Results for crystals of space group Pmm2 that contain oxygen: band gap and volume per atom

For 10 crystals of space group Pmm2 that contain oxygen, we calculated the band gap and volume per atom with PBEsol, using Quantum ESPRESSO. The results are collected in the following table. No calculation is involved in the mean atomic mass. It is fixed by the formula.

| crystal | mean atomic mass (u) | band gap (eV) | volume per atom (Å³) |
|---|---|---|---|
| Si3GeO8 | 23.7 | 3.861 | 8.2 |
| SrCaZrTiO6 | 36.3 | 2.785 | 13.1 |
| CaTi2PbO6 | 43.9 | 2.368 | 12.7 |
| SrTiSeO2 | 49.3 | 1.187 | 17.4 |
| Ba2ScNbO6 | 50.9 | 1.120 | 13.9 |
| SrMgHfPbO6 | 59.4 | 1.382 | 14.5 |
| SrHfTiPbO6 | 61.7 | 2.424 | 13.1 |
| RbGaSeO | 62.5 | 0.000 | 23.3 |
| TiPbSeO2 | 73.2 | 0.000 | 17.5 |
| KTlSeO | 84.6 | 0.000 | 27.0 |

On the whole, a larger volume per atom tends to come with a smaller band gap. SrCaZrTiO6 and CaTi2PbO6 go against this tendency. With a volume per atom of 13.1 Å³, SrCaZrTiO6 is above CaTi2PbO6 (12.7 Å³), while the band gap of SrCaZrTiO6, 2.785 eV, is larger than that of CaTi2PbO6, 2.368 eV. Averaged over the 4 crystals that contain selenium, the band gap is 0.297 eV. For the remaining crystals the mean is 2.323 eV.